**Formation energy and volume per atom of crystals of space group Cmcm**

The table lists the formation energy and volume per atom of 16 crystals of space group Cmcm, calculated with SevenNet-0+D3(BJ) in SevenNet. No calculation is needed for the mean atomic mass, which the formula fixes.

| crystal | formation energy (eV/atom) | mean atomic mass (u) | volume per atom (Å³) |
|---|---|---|---|
| YScInN3 | -1.278 | 48.45 | 12.93 |
| Li4GeS2O2 | -1.541 | 21.83 | 13.81 |
| Ga2O3 | -1.728 | 37.49 | 9.39 |
| Li4GeO4 | -2.113 | 18.27 | 9.56 |
| AgBF4 | -2.245 | 32.45 | 13.72 |
| NaPF4 | -2.329 | 21.66 | 15.30 |
| K2SiO3 | -2.385 | 25.71 | 14.03 |
| LiBF4 | -2.937 | 15.62 | 10.54 |
| NaBF4 | -2.946 | 18.30 | 11.96 |
| RbBF4 | -3.009 | 28.71 | 18.01 |
| MgTi2O5 | -3.070 | 25.00 | 11.46 |
| MgZr2O5 | -3.220 | 35.84 | 13.68 |
| Y3NbO7 | -3.367 | 42.87 | 13.19 |
| La3NbO7 | -3.376 | 56.51 | 14.90 |
| LaY2NbO7 | -3.396 | 47.42 | 13.71 |
| MgHf2O5 | -3.401 | 57.66 | 13.27 |

The formation energy and the volume per atom vary here without a clear connection.